The table lists the Young's modulus, density and bulk modulus of 12 crystals of three elements, calculated with PET-OMat-S in UPET 0.3.1.

\begin{tabular}{lrrr}
\hline
crystal & Young's modulus (GPa) & density (g/cm³) & bulk modulus (GPa) \\
\hline
CrFeB (Fmmm) & 369 & 7.25 & 223.0 \\
MnAlRu6 (P4/mmm) & 245 & 10.49 & 230.5 \\
Zr3HfSi4 (Pm) & 217 & 6.67 & 140.7 \\
Ti2RuMo (Heusler) & 155 & 8.00 & 186.6 \\
AlGa2As3 (Cm) & 98 & 4.56 & 61.9 \\
MgGaNi2 (Heusler) & 97 & 6.80 & 123.0 \\
Si7Ge3Sn4 (Imm2) & 91 & 4.19 & 59.9 \\
Al3InCu2 (Fmm2) & 59 & 5.52 & 82.6 \\
SiSn2Pb (Cm) & 52 & 5.83 & 37.9 \\
CuPbP2 (I-42d) & 48 & 6.05 & 63.0 \\
MnPtTe2 (Imm2) & 47 & 9.40 & 69.7 \\
Na4Ag5P3 (P-1) & 22 & 3.05 & 25.4 \\
\hline
\end{tabular}

For density, the extremes were MnAlRu6 at 10.49 g/cm³ and Na4Ag5P3 at 3.05 g/cm³. As a tendency, crystals with a higher density also showed a higher bulk modulus. This did not hold for MnPtTe2 and Zr3HfSi4. MnPtTe2 had a higher density (9.40 g/cm³, against 6.67 g/cm³ for Zr3HfSi4), and yet its bulk modulus was lower: 69.7 GPa against 140.7 GPa.